# A table of Poisson's ratio, shear modulus, bulk modulus and minimum optical phonon frequency for crystals of space group P2/m that contain palladium

We report the Poisson's ratio, shear modulus, bulk modulus and minimum optical phonon frequency of 12 crystals of space group P2/m that contain palladium, calculated at the PET-OMat-S level with UPET 0.3.1.

| crystal | Poisson's ratio | shear modulus (GPa) | bulk modulus (GPa) | min. optical phonon at Γ (cm⁻¹) |
|---|---|---|---|---|
| PdSnTe2S2 | 0.2742 | 16 | 30.2 | 54 |
| ZrPdTe2S2 | 0.2658 | 19 | 34.5 | -69 |
| In6CoCu2Pd3 | 0.3186 | 37 | 88.8 | 39 |
| CoPdRu2Si8 | 0.3848 | 38 | 152.8 | 19 |
| CdAuPdPt | 0.3768 | 39 | 143.7 | 65 |
| Au3Pd2Pt2Rh | 0.3832 | 45 | 175.8 | 48 |
| Fe2CoPd | 0.3392 | 58 | 162.4 | 88 |
| MnFe2Pd3 | 0.2868 | 66 | 133.0 | 57 |
| FeCoPd2 | 0.3178 | 68 | 163.3 | 39 |
| CoPd2Pt | 0.3189 | 70 | 169.7 | 58 |
| Fe2Co2NiPd3 | 0.2679 | 78 | 141.3 | 39 |
| Co3Ni4Pd | 0.2922 | 88 | 182.9 | 133 |

Crystals with a higher shear modulus tend to have a higher bulk modulus as well. An exception appears for Fe2Co2NiPd3 and Au3Pd2Pt2Rh, where Fe2Co2NiPd3 has the higher shear modulus (78 GPa against 45 GPa) but a lower bulk modulus (141.3 GPa against 175.8 GPa). The mean shear modulus comes to 62 GPa across the 7 crystals that contain cobalt, and to 37 GPa across the others.

In the phonon table, negative frequencies denote imaginary modes, which indicate that the structure is not stable in this form.